### A table of formation energy, density and mean nearest-neighbour distance for crystals that contain aluminium

Below are calculated values of the formation energy, density and mean nearest-neighbour distance for 9 crystals that contain aluminium, obtained with LDA in SIESTA.

```json
[
  {"crystal": "AlSb", "structure": "WC type", "formation energy (eV/atom)": 0.276, "density (g/cm³)": 5.6, "mean nearest-neighbour distance (Å)": 3.0818},
  {"crystal": "Al3Sn", "structure": "P6_3/mmc", "formation energy (eV/atom)": 0.132, "density (g/cm³)": 4.4, "mean nearest-neighbour distance (Å)": 2.8900},
  {"crystal": "AlGaIn3Sb5", "structure": "R3m", "formation energy (eV/atom)": -0.098, "density (g/cm³)": 5.5, "mean nearest-neighbour distance (Å)": 2.7078},
  {"crystal": "YAl3Ag2", "structure": "P6/mmm", "formation energy (eV/atom)": -0.361, "density (g/cm³)": 5.9, "mean nearest-neighbour distance (Å)": 2.6778},
  {"crystal": "Al4Rh", "structure": "R-3m", "formation energy (eV/atom)": -0.324, "density (g/cm³)": 4.7, "mean nearest-neighbour distance (Å)": 2.6246},
  {"crystal": "AlCu", "structure": "P4/nmm", "formation energy (eV/atom)": -0.161, "density (g/cm³)": 5.9, "mean nearest-neighbour distance (Å)": 2.4718},
  {"crystal": "AlN", "structure": "WC type", "formation energy (eV/atom)": -1.133, "density (g/cm³)": 3.9, "mean nearest-neighbour distance (Å)": 2.0598},
  {"crystal": "InAlN2", "structure": "P3m1", "formation energy (eV/atom)": -1.031, "density (g/cm³)": 5.6, "mean nearest-neighbour distance (Å)": 1.9416},
  {"crystal": "MgAl2H8", "structure": "P-3m1", "formation energy (eV/atom)": -0.137, "density (g/cm³)": 1.1, "mean nearest-neighbour distance (Å)": 1.6514}
]
```

The mean nearest-neighbour distance and the formation energy broadly rise together: a larger mean nearest-neighbour distance usually comes with a higher formation energy. A counterexample is YAl3Ag2, whose mean nearest-neighbour distance (2.6778 Å) is larger than that of MgAl2H8 (1.6514 Å) but whose formation energy (-0.361 eV/atom) is lower than the value for MgAl2H8 (-0.137 eV/atom).